### Crystals that contain carbon: elastic constant C33, density and bulk modulus

For 9 crystals that contain carbon, I calculated the elastic constant C33, density and bulk modulus with PBEsol in the unnamed plane-wave code. The results are in the table below.

\begin{tabular}{lrrr}
\hline
crystal & C33 (GPa) & density (g/cm³) & bulk modulus (GPa) \\
\hline
HfTa3C4 (I4/mmm) & 715.9 & 14.253 & 322 \\
Ta4SiC3 (P6\_3/mmc) & 416.0 & 13.384 & 282 \\
HfAlWC (P-6m2) & 303.9 & 11.548 & 185 \\
TaNb2MoC2 (P3m1) & 471.3 & 10.085 & 255 \\
HfTiC2 (I4\_1/amd) & 536.1 & 9.347 & 253 \\
NbRuCN (R3m) & 298.5 & 8.691 & 270 \\
Zr2SnC (P6\_3/mmc) & 250.3 & 7.393 & 140 \\
ZrAlC2 (R-3m) & 312.5 & 5.224 & 205 \\
VMoSi2C4 (P3m1) & 409.0 & 4.727 & 224 \\
\hline
\end{tabular}

The highest elastic constant C33 belongs to HfTa3C4 (715.9 GPa), and the lowest elastic constant C33 to Zr2SnC (250.3 GPa). Crystals with a higher elastic constant C33 tend, on the whole, to have a higher bulk modulus as well. An exception can be seen in VMoSi2C4, whose elastic constant C33 (409.0 GPa) is higher than that of NbRuCN (298.5 GPa), while its bulk modulus (224 GPa) is lower than that of NbRuCN (270 GPa). The 3 crystals that contain tantalum have a mean elastic constant C33 of 534.4 GPa, the others one of 351.7 GPa.

Please bear in mind that some of these crystals exist only on paper, and calculations of this kind cannot show whether all of them can be made.